This table shows the change in volume per atom and distance to the site's neighbours of 14 point defects in crystals that contain ruthenium. None of the values is measured: all were calculated in VASP with r2SCAN.

\begin{tabular}{lrrrr}
\hline
crystal & crystal structure & defect & change in volume (\%) & mean distance to neighbours (Å) \\
\hline
AlRu & CsCl type & 6.25\% Gd & 3.51 & 2.8143 \\
IrRu & R-3m & In-doped, cell of 32 atoms & 1.22 & 2.7757 \\
RhRu & P-3m1 & 25\% Pt & 1.55 & 2.7531 \\
IrRu3 & P3m1 & 11.1\% Pt & 0.19 & 2.7141 \\
TiRu & CsCl type & Sc-doped, cell of 32 atoms & 0.79 & 2.7095 \\
Ru4AsP & P4mm & Sn-doped, cell of 24 atoms & 1.85 & 2.7069 \\
ZrRuP & P-62m & 11.1\% As & 0.90 & 2.6971 \\
PtRu3 & Pmm2 & 25\% Zn & -0.67 & 2.6967 \\
TaRuSb & half-Heusler & Ir-doped, cell of 24 atoms & 0.30 & 2.6914 \\
NiRu & R-3m & 25\% Pt, −0.8\% biaxial strain in the (0001) plane & 3.77 & 2.5929 \\
Ru2SiGe & P4/mmm & 12.5\% As & 0.93 & 2.5716 \\
YRu3B2 & P6/mmm & 25\% P & 4.82 & 2.2755 \\
RuO2 & rutile & 25\% Cd & 7.07 & 2.1970 \\
RuB2 & Pmmn & Mn-doped, cell of 24 atoms & -1.79 & 2.1290 \\
\hline
\end{tabular}

Knowing the change in volume per atom of a crystal here tells us little about its distance to the site's neighbours. The distance to the site's neighbours of AlRu with 6.25% Gd, 2.8143 Å, is the largest in the table, while that of Mn-doped RuB2, 2.1290 Å, is the smallest.